Below are the distance to the site's neighbours, change in volume per atom and density of states near the Fermi level of 17 point defects in crystals that contain carbon. These were computed, not measured. We used PBEsol as run in Quantum ESPRESSO.

| crystal | crystal structure | defect | mean distance to neighbours (Å) | change in volume (%) | DOS within 0.4 eV of the Fermi level (states/eV per atom) |
|---|---|---|---|---|---|
| In2TeC | R3m | 25% Zn | 2.201 | -6.614 | 0.261 |
| MoSi4C5 | P3m1 | 20% N | 2.004 | -2.097 | 0.300 |
| TaVC2 | I4_1/amd | Mn-doped, cell of 32 atoms | 2.091 | -1.644 | 0.514 |
| TiTaNb2C2 | P3m1 | V-doped, cell of 24 atoms | 2.050 | -1.337 | 0.615 |
| Zr3Ta3Al2C4 | P-3m1 | 25% N | 2.241 | -1.265 | 0.341 |
| Ti2C | I4_1/amd | O-doped, cell of 24 atoms | 2.085 | -1.008 | 0.573 |
| Hf2Al4C5 | R-3m | N-doped, cell of 33 atoms | 2.048 | -0.860 | 0.089 |
| VMnCS | P3m1 | 25% N | 2.101 | -0.171 | 0.698 |
| Zr3CN2 | P-3m1 | O-doped, cell of 24 atoms | 2.354 | 0.057 | 0.306 |
| Hf3TiC2N2 | R3m | 16.7% Zr | 2.283 | 0.468 | 0.260 |
| Ti2Ta2NbC5 | R3m | 20% B | 2.254 | 1.747 | 0.303 |
| Ti3Ta5C4 | P3m1 | 16.7% Zr | 2.298 | 1.855 | 0.623 |
| Hf4C3N | Cmmm | S-doped, cell of 32 atoms | 2.448 | 2.684 | 0.200 |
| Ti5C2N3 | I4/mmm | 10% Hf | 2.163 | 2.790 | 0.323 |
| Ti4CN3 | R-3m | Cl-doped, cell of 32 atoms | 2.346 | 3.092 | 0.366 |
| NbC | rock salt | 6.25% Si | 2.409 | 3.141 | 0.364 |
| Nb2CN | P-6m2 | 25% Sb | 2.668 | 14.028 | 0.441 |

Distance to the site's neighbours and change in volume per atom tended to rise together. A larger distance to the site's neighbours usually came with a larger change in volume per atom. The tendency failed for In2TeC with 25% Zn and N-doped Hf2Al4C5. In2TeC with 25% Zn had a larger distance to the site's neighbours (2.201 Å against 2.048 Å). But its change in volume per atom of -6.614 % was smaller than the -0.860 % of N-doped Hf2Al4C5. O-doped Zr3CN2 and Ti5C2N3 with 10% Hf also broke the trend. The distance to the site's neighbours of O-doped Zr3CN2 was 2.354 Å, and that of Ti5C2N3 with 10% Hf was 2.163 Å. So O-doped Zr3CN2 had the larger distance to the site's neighbours. Even so, its change in volume per atom of 0.057 % was smaller than the 2.790 % of Ti5C2N3 with 10% Hf. The distance to the site's neighbours ranged from 2.004 Å for MoSi4C5 with 20% N to 2.668 Å for Nb2CN with 25% Sb.